Results for crystals of space group Pm: volume per atom, density and net spin moment per atom

For 6 crystals of space group Pm, we calculated the volume per atom, density and net spin moment per atom with r2SCAN, using VASP. The results are collected in the table below. The mean atomic mass listed alongside is simply derived from each formula.

```json
[
  {"crystal": "Co3NiSiGe", "volume per atom (Å³)": 10.95, "mean atomic mass (u)": 56.0, "density (g/cm³)": 8.50, "net moment per atom (μB)": 0.4},
  {"crystal": "Al2Ni2Cu3Ag3", "volume per atom (Å³)": 13.76, "mean atomic mass (u)": 68.6, "density (g/cm³)": 8.27, "net moment per atom (μB)": 0.1},
  {"crystal": "Co3NiSi2", "volume per atom (Å³)": 10.49, "mean atomic mass (u)": 48.6, "density (g/cm³)": 7.69, "net moment per atom (μB)": 0.4},
  {"crystal": "TiV2WO8", "volume per atom (Å³)": 10.49, "mean atomic mass (u)": 38.5, "density (g/cm³)": 6.09, "net moment per atom (μB)": 0.3},
  {"crystal": "FeHSeO", "volume per atom (Å³)": 13.88, "mean atomic mass (u)": 38.0, "density (g/cm³)": 4.54, "net moment per atom (μB)": 0.1},
  {"crystal": "Mn2Cu4SiGeS8", "volume per atom (Å³)": 18.70, "mean atomic mass (u)": 45.1, "density (g/cm³)": 4.00, "net moment per atom (μB)": 0.6}
]
```

The mean atomic mass and the density largely go together in this set: a higher mean atomic mass usually comes with a higher density. The trend does not hold for Al2Ni2Cu3Ag3 and Co3NiSiGe. Although the mean atomic mass of Al2Ni2Cu3Ag3 is higher (68.6 u versus 56.0 u), its density (8.27 g/cm³) is lower than that of Co3NiSiGe (8.50 g/cm³). A crystal's density equals its mean atomic mass divided by its volume per atom. In units of u and Å³, the ratio is multiplied by 1.6605 to give g/cm³. The mean density is 8.15 g/cm³ among the 3 entries that contain nickel and 4.88 g/cm³ among those that do not.